### Crystals of space group Pmm2: formation energy and effective electron mass

The calculations used PBE as implemented in CP2K. They were carried out for 10 crystals of space group Pmm2. The table gives the resulting formation energy and effective electron mass.

| crystal | formation energy (eV/atom) | electron mass (mₑ) |
|---|---|---|
| ZnPbSeS | -0.46 | 0.32 |
| Sr2HfTiO6 | -3.27 | 2.20 |
| BaCaZr2O6 | -3.23 | 0.67 |
| Nb2O5 | -2.54 | 0.56 |
| NaLaZr2O6 | -3.15 | 0.80 |
| Hf3GeO8 | -2.97 | 0.46 |
| WSnO5 | -1.66 | 0.49 |
| Pb2SeS | -0.55 | 0.15 |
| Cs2TaNbO6 | -2.54 | 0.53 |
| RbLiTa2O6 | -2.68 | 0.49 |

The table shows a tendency. A higher formation energy usually comes with a smaller effective electron mass. Compare Nb2O5 with Hf3GeO8. Nb2O5 has the higher formation energy of the two, -2.54 eV/atom against -2.97 eV/atom. Its effective electron mass is still larger, 0.56 mₑ against 0.46 mₑ. This pair is an exception. Sorted by formation energy, the table starts with Sr2HfTiO6 at -3.27 eV/atom. It ends with ZnPbSeS at -0.46 eV/atom. A similar formation energy does not imply a similar effective electron mass. Sr2HfTiO6 has -3.27 eV/atom and BaCaZr2O6 has -3.23 eV/atom. The effective electron masses are 2.20 mₑ and 0.67 mₑ.